For 14 crystals of three elements, we calculated the elastic constant C44 and elastic constant C12 with RPBE, using SIESTA. The results are collected in the table below.

| crystal | structure | C44 (GPa) | C12 (GPa) |
|---|---|---|---|
| HfMoN2 | P-3m1 | 198.1 | 140.40 |
| LaSc3O6 | R3 | 61.7 | 115.56 |
| ZrSnO3 | cubic perovskite | 61.4 | 86.85 |
| ZrGeO3 | cubic perovskite | 53.6 | 86.77 |
| CaLiZn2 | F-43m | 18.6 | 46.36 |
| CdPb2S3 | P-3m1 | 28.3 | 41.05 |
| RbHgF3 | cubic perovskite | 10.9 | 33.99 |
| Hg4TeS3 | P-4m2 | 23.1 | 33.32 |
| BaAgBi | P6_3/mmc | 18.3 | 28.21 |
| CdPb2Te3 | P-3m1 | 24.6 | 26.45 |
| RbCdF3 | cubic perovskite | 12.6 | 25.72 |
| Mg2TeS | R3m | 12.6 | 25.63 |
| TiNbCl6 | Fm-3m | 16.5 | 17.32 |
| CaPdBr6 | R-3 | 10.5 | 10.95 |

As a rule, though not a strict one, the elastic constant C44 increases along with the elastic constant C12. One exception is given by RbHgF3 and CdPb2Te3: the elastic constant C12 is higher for RbHgF3 (33.99 GPa) than for CdPb2Te3 (26.45 GPa), while the elastic constant C44 is lower for RbHgF3 (10.9 GPa) than for CdPb2Te3 (24.6 GPa). Splitting the table, we find a mean elastic constant C12 of 96.39 GPa for the 3 crystals that contain oxygen and of 39.04 GPa for all others.